This section reports calculated values of the band gap, lattice parameter c and density for 8 crystals of space group Pbcn that contain oxygen. All calculations were carried out in the unnamed plane-wave code at the r2SCAN+D3(BJ) level.

| crystal | band gap (eV) | c (Å) | density (g/cm³) |
|---|---|---|---|
| SnO2 | 2.2 | 5.23 | 7.08 |
| GeO2 | 2.9 | 4.76 | 6.39 |
| LaSbO4 | 3.9 | 5.12 | 6.00 |
| NbAlO4 | 3.2 | 4.75 | 5.11 |
| Ga2O3 | 3.3 | 5.10 | 6.69 |
| CO2 | 7.3 | 5.71 | 1.71 |
| In2O3 | 1.6 | 5.60 | 7.53 |
| Y2O3 | 4.9 | 5.86 | 5.36 |

Of all crystals listed, In2O3 shows the highest density (7.53 g/cm³). At the other end of the range stands CO2, with 1.71 g/cm³. The band gap and the density show a broad tendency to run in opposite directions. Crystals with a larger band gap mostly have a lower density. Against this tendency, LaSbO4 has a larger band gap than NbAlO4 (3.9 eV and 3.2 eV) but a higher density (6.00 g/cm³ and 5.11 g/cm³).